Calculations with PBEsol in GPAW gave the maximum shift of a host atom and outward shift of the neighbours of 8 point defects in crystals that contain silicon shown in the table.

```
crystal   crystal structure                                                                                                defect  max. shift of a host atom (Å)  mean outward shift of neighbours (Å)
Si3Ge                  P3m1                                                            Si vacancy (site 4 of 9), cell of 47 atoms                           1.99                                 -0.57
Si8Ge3Sn               P3m1                                                            Si vacancy (site 5 of 8), cell of 35 atoms                           0.56                                 -0.38
SiGe                   Pmma                                                                          Si vacancy, cell of 31 atoms                           0.35                                 -0.25
W4Si5Ge3                 Pm                                                      Si-on-W antisite (site 1 of 4), cell of 24 atoms                           0.21                                  0.02
Hf3Si3P8                 C2                                                      P-on-Si antisite (4-fold site), cell of 28 atoms                           0.12                                 -0.07
ZrCuSiP              P4/nmm                                                                           P vacancy, cell of 31 atoms                           0.08                                 -0.02
W2MoSi6                Fmmm                                      Mo-on-Si antisite (next to 3 Mo, 5 Si and 2 W), cell of 27 atoms                           0.04                                  0.02
Si5Ge3                 Pmm2  Ge-on-Si antisite (next to 2 Ge and 2 Si), +1.5% biaxial strain in the (001) plane, cell of 32 atoms                           0.04                                  0.04
```

Of all entries, the Ge-on-Si antisite in Si5Ge3 has the largest outward shift of the neighbours, at 0.04 Å, and the Si vacancy in Si3Ge the smallest, at -0.57 Å. Crystals with a larger maximum shift of a host atom tend to have a smaller outward shift of the neighbours.

The Si-on-W antisite in W4Si5Ge3 departs from the tendency relative to the P vacancy in ZrCuSiP: maximum shift of a host atom 0.21 Å against 0.08 Å, outward shift of the neighbours 0.02 Å against -0.02 Å. Its outward shift of the neighbours is thus larger although its maximum shift of a host atom is larger. For the 5 entries that contain germanium, the mean outward shift of the neighbours is -0.23 Å. It is -0.02 Å for all other entries.